**Crystals of space group P-6m2 and their calculated basal-plane product of resistivity and mean free path and Drude plasma energy**

Each of the 11 crystals of space group P-6m2 in the table was calculated with PBEsol in VASP, and the rows give the resulting basal-plane product of resistivity and mean free path and Drude plasma energy. Whether each of these crystals can actually be made is not something these calculations answer. Some of them exist only on paper.

```
crystal	basal-plane product of resistivity and mean free path (×10⁻¹⁶ Ω m²)	Drude plasma energy (eV)
ZrTi	14.91	3.14
Ta2WCN2	18.01	2.34
Ta2AsP	69.87	1.97
IrRu3	5.04	7.97
Ta2CrCN2	17.65	2.27
CuPt3	4.81	7.34
Ta2MoCN2	14.68	2.69
Sr2NiCuAs2	17.40	3.29
Ag3Ir	6.99	6.99
Ag2AuPd	8.47	7.19
Co3Cu	6.41	5.74
```

In the basal-plane product of resistivity and mean free path column, the top value is found for Ta2AsP and the bottom value for CuPt3, 69.87 ×10⁻¹⁶ Ω m² and 4.81 ×10⁻¹⁶ Ω m² respectively. Crystals with a higher Drude plasma energy tend to have a smaller basal-plane product of resistivity and mean free path. Compare Sr2NiCuAs2 with Ta2MoCN2: although Sr2NiCuAs2 has the higher Drude plasma energy, 3.29 eV as opposed to 2.69 eV, its basal-plane product of resistivity and mean free path (17.40 ×10⁻¹⁶ Ω m²) is larger than that of Ta2MoCN2 (14.68 ×10⁻¹⁶ Ω m²).